# Computed work function and density of states near the Fermi level for films that contain hafnium

The table lists the work function and density of states near the Fermi level of 9 films that contain hafnium, as calculated with PBE in GPAW 26.7.0. The crystal structures had been relaxed beforehand with PBEsol.

\begin{tabular}{lrrrr}
\hline
crystal & crystal structure & film & work function (eV) & DOS within 0.2 eV of the Fermi level (states/eV per atom) \\
\hline
HfRu(110) & CsCl type & 4.5 Å & 4.2 & 0.64 \\
HfN(001) & rock salt & 11.3 Å & 2.2 & 0.32 \\
ZrHfTi2Si4(100) & – & 10 Å, Hf at the surface & 3.8 & 0.56 \\
HfTiSi2Ge2(100) & C2 & 6.5 Å & 4.1 & 0.56 \\
Zr3Hf2C5(110) & – & 8 Å, Hf at the surface & 3.7 & 0.48 \\
HfSn(11-20) & R-3m & 11.2 Å & 3.5 & 0.85 \\
ZrHfN2(101) & I4\_1/amd & 8.1 Å & 2.5 & 0.49 \\
HfCo2Si2(100) & I4/mmm & 5.5 Å & 4.6 & 0.98 \\
ZrHfC2(100) & P4/nmm & 9.8 Å & 3.4 & 0.35 \\
\hline
\end{tabular}

The density of states near the Fermi level ranges from 0.32 states/eV per atom for HfN(001) to 0.98 states/eV per atom for HfCo2Si2(100). Crystals with a higher density of states near the Fermi level mostly have a larger work function as well. An exception is seen for HfSn(11-20) and HfTiSi2Ge2(100): HfSn(11-20) has the higher density of states near the Fermi level of the two (0.85 states/eV per atom against 0.56 states/eV per atom), yet its work function is smaller (3.5 eV against 4.1 eV). The mean density of states near the Fermi level is 0.47 states/eV per atom for the 4 crystals that contain zirconium and 0.67 states/eV per atom for all others.